Here we report the maximum atomic spin moment and gap between filled and empty levels for 8 point defects in crystals that contain hydrogen, all calculated with PBE using VASP 6.6.1. The calculations start from structures already relaxed with PBEsol.

```
crystal   crystal structure                                      defect  max. spin moment of an atom (μB)  gap between filled and empty levels (eV)
MgAl2H8                   –           Cd-doped, sheet, cell of 44 atoms                             0.303                                     1.564
MgH2                   Imma   H vacancy (2-fold site), cell of 71 atoms                             0.053                                     1.064
BaHCl                P4/nmm            H interstitial, cell of 25 atoms                             0.088                                     0.313
Ca2HN                 P-3m1                 H vacancy, cell of 35 atoms                             0.038                                     0.292
Cs2PtH6               Fm-3m                  Cr-doped, cell of 36 atoms                             2.101                                     0.000
NaLi2H3               P-3m1                  Ca-doped, cell of 54 atoms                             0.207                                     0.000
Mg3H2Cl4             I4/mmm  Mg vacancy (4-fold site), cell of 35 atoms                             0.105                                     0.000
RbH               rock salt                Rb vacancy, cell of 31 atoms                             0.037                                     0.000
```

Knowing the maximum atomic spin moment of a crystal here tells little about its gap between filled and empty levels.